The table lists the minimum direct gap and effective electron mass of 7 sheets that contain selenium, as calculated with LDA in PySCF 2.15.1. The crystal structures had been relaxed beforehand with PBE+D3(BJ).

| crystal | form | minimum direct gap (eV) | electron mass (mₑ) |
|---|---|---|---|
| WMoSe4 | 2 layers | 1.3 | 0.6 |
| Sn3Se4S2 | single layer | 1.2 | 0.3 |
| Sn2SeS3 | 3 layers | 1.1 | 0.4 |
| Bi2Sb2Te5Se | single layer | 1.0 | 0.1 |
| BiSb3Te4Se2 | single layer | 1.0 | 0.1 |
| AuAsP2Se7 | single layer | 0.7 | 0.2 |
| GaInSe3 | single layer | 0.3 | 0.1 |

Of the listed crystals, WMoSe4 has the largest minimum direct gap, at 1.3 eV, and GaInSe3 the smallest, at 0.3 eV. Where the effective electron mass is larger, the minimum direct gap is usually larger too. An exception is seen for AuAsP2Se7 and Bi2Sb2Te5Se: AuAsP2Se7 has the larger effective electron mass of the two (0.2 mₑ against 0.1 mₑ), yet its minimum direct gap is smaller (0.7 eV against 1.0 eV).